The table lists the minimum direct gaps of 7 crystals of two elements, calculated with WC in PySCF. All structures had been relaxed with PBE before these calculations. The mean atomic mass follows directly from each formula and is not a calculated quantity.

| crystal | structure | mean atomic mass (u) | minimum direct gap (eV) |
|---|---|---|---|
| LiBr | NiAs type | 43.42 | 4.618 |
| MgO | rock salt | 20.15 | 4.237 |
| LiI | NiAs type | 66.92 | 4.052 |
| Li2S | antifluorite | 15.31 | 4.040 |
| ZrO2 | P4_2/nmc | 41.07 | 4.035 |
| MgO | P6_3/mmc | 20.15 | 3.054 |
| MgSe | wurtzite | 51.64 | 2.261 |

Knowing the mean atomic mass of a crystal in this table says little about its minimum direct gap. No crystal in the table exceeds the minimum direct gap of LiBr, which is 4.618 eV. None falls below that of MgSe, which is 2.261 eV. The 3 crystals that contain magnesium have a mean minimum direct gap of 3.184 eV, against 4.186 eV for the others.